**Densities of crystals of space group P-6m2**

For 12 crystals of space group P-6m2, the densities given here were computed with r2SCAN, using VASP. The column of mean atomic masses is derived from the formulas and is independent of the calculations.

```
crystal,density (g/cm³),mean atomic mass (u)
CaScSiH,2.5,29
RbCaCO3F,3.2,29
Al2GaInN4,5.3,37
Al3Ag,4.8,47
TiMoSi2,5.6,50
Co4NiGe,9.0,61
Be3AlBi2P,6.0,72
Y4P2Se3,4.5,73
InCoSn2,7.8,103
InCu3AgBi,9.5,104
PtRu9,13.4,110
Cs3Ag3Bi2,5.7,143
```

Sorting the table by mean atomic mass shows the density changing in the same direction in most cases, if not in all. Among the crystals that break the pattern are Y4P2Se3 and TiMoSi2, where a higher mean atomic mass for Y4P2Se3 (73 u against 50 u) goes with a lower density (4.5 g/cm³ against 5.6 g/cm³). Although the atoms of Y4P2Se3 are heavier, it is the less dense of the two because they take up more room, with a volume per atom of 27.067 Å³ against 14.857 Å³ for TiMoSi2. At 13.4 g/cm³, the density of PtRu9 is the highest listed, whereas that of CaScSiH, at 2.5 g/cm³, is the lowest.